Calculated minimum direct gap, electron affinity and ionisation energy of films with (010) faces

Below are the minimum direct gap, electron affinity and ionisation energy of 6 films with (010) faces. All values come from PBEsol calculations run in SIESTA. Structures used here come from an earlier relaxation with LDA.

```
crystal          crystal structure    film  minimum direct gap (eV)  electron affinity (eV)  ionisation energy (eV)
Sc2GeTe3Se(010)               Imm2   5.7 Å                     0.91                     4.1                     4.4
Si2GeN4(010)                P2_1/m   7.4 Å                     0.94                     4.8                     5.7
Pb2SeS(010)                   C2/m   4.2 Å                     1.69                     3.1                     4.7
AlGa4As5(010)                   Cm   4.0 Å                     1.82                     3.6                     5.3
MgZn2S3(010)                    Cc  11.5 Å                     2.97                     3.0                     5.9
YTaO4(010)                    P2/c  10.7 Å                     4.30                     3.2                     7.4
```

The ionisation energy is highest for YTaO4(010) (7.4 eV) and lowest for Sc2GeTe3Se(010) (4.4 eV). A higher ionisation energy is, as a rule, accompanied by a larger minimum direct gap. The tendency does not hold for Si2GeN4(010) and Pb2SeS(010). Although the ionisation energy of Si2GeN4(010), 5.7 eV, is higher than that of Pb2SeS(010), 4.7 eV, its minimum direct gap of 0.94 eV is smaller than the 1.69 eV of Pb2SeS(010).